Here we have 16 crystals of the NiAs type, and for each one the table lists the volume per atom, maximum zone-centre phonon frequency without LO shift, lattice parameter c and minimum optical phonon frequency, all calculated with CHGNet 0.3.0 in the chgnet package.

```
crystal  volume per atom (Å³)  max. phonon at Γ, no LO shift (cm⁻¹)  c (Å)  min. optical phonon at Γ (cm⁻¹)
SiC                      8.41                                   632   4.81                              323
NiAs                    14.37                                   194   4.98                               48
CuSn                    19.42                                   193   5.06                               64
FeS                     12.08                                   275   5.07                             -143
NiS                     13.29                                   127   5.19                             -151
NbN                     10.86                                   410   5.48                              114
ZrN                     12.23                                   486   5.51                              115
IrSn                    20.01                                   128   5.59                               31
RhSn                    19.57                                   138   5.69                               66
PtBi                    23.58                                   116   5.72                              -54
PdBi                    23.22                                   121   5.78                               26
AuSn                    24.01                                    87   5.78                               13
ZnS                     16.78                                   242   5.90                             -101
MnS                     17.18                                   179   6.11                              -74
NbS                     15.81                                   261   6.95                              -63
PbTe                    35.56                                    87   8.08                               17
```

As a rough rule in this table, a higher maximum zone-centre phonon frequency without LO shift goes along with a smaller volume per atom, with some exceptions. One exception is CuSn against NiS: CuSn has the higher maximum zone-centre phonon frequency without LO shift (193 cm⁻¹ against 127 cm⁻¹), yet its volume per atom is larger, 19.42 Å³ against 13.29 Å³. Of all the crystals here, PbTe gives the largest volume per atom, 35.56 Å³, and SiC the smallest volume per atom, 8.41 Å³. Here's how to read the minus signs in the frequency column: each one marks an imaginary phonon frequency. Where those show up, the structure isn't stable in the form we computed.